**Change in volume per atom, distance to the site's neighbours, substitution energy and density of states near the Fermi level for a set of gold-doped crystals**

Listed below are the change in volume per atom, distance to the site's neighbours, substitution energy and density of states near the Fermi level of 10 gold-doped crystals. All values were obtained from calculations with PBEsol in the unnamed code.

| crystal | crystal structure | defect | change in volume (%) | mean distance to neighbours (Å) | substitution energy (eV) | DOS within 0.4 eV of the Fermi level (states/eV per atom) |
|---|---|---|---|---|---|---|
| Sb | R-3m | Au-doped, cell of 32 atoms | -2.316 | 2.898 | 0.435 | 0.4 |
| YMgAg | P-62m | Au-doped, cell of 27 atoms | -0.357 | 2.986 | -1.256 | 0.8 |
| Al3Co | P4/mmm | Au-doped, cell of 32 atoms | 1.879 | 2.649 | 0.891 | 0.5 |
| In | I4/mmm | Au-doped, cell of 32 atoms | -1.302 | 3.205 | -0.036 | 0.4 |
| Al2NiPt | I4/mmm | Au-doped, cell of 32 atoms | 0.749 | 2.800 | 1.420 | 0.4 |
| Ni4W | I4/m | Au-doped, cell of 30 atoms | 2.058 | 2.599 | 0.745 | 1.0 |
| CoSi2 | fluorite | Au-doped, cell of 24 atoms | 3.843 | 2.501 | 1.955 | 0.3 |
| Ni2Ge | P6_3/mmc | Au-doped, cell of 36 atoms | 2.057 | 2.669 | 1.077 | 0.6 |
| Ni9Sn2Sb | P4/mmm | Au-doped, cell of 48 atoms | 1.407 | 2.679 | 0.858 | 0.6 |
| Rh2Ru5 | C2/m | Au-doped, cell of 35 atoms | 0.692 | 2.726 | 0.689 | 1.0 |

Au-doped CoSi2 is found to have the largest change in volume per atom in the table (3.843 %), while Au-doped Sb has the smallest (-2.316 %). As a rule, the crystals with the larger distance to the site's neighbours are those with the smaller change in volume per atom. This does not hold for Au-doped YMgAg and Au-doped Sb. The distance to the site's neighbours of Au-doped YMgAg is larger (2.986 Å against 2.898 Å), but its change in volume per atom is larger (-0.357 % against -2.316 %). The energies listed apply to neutral defects, where atoms are exchanged with the pure elements.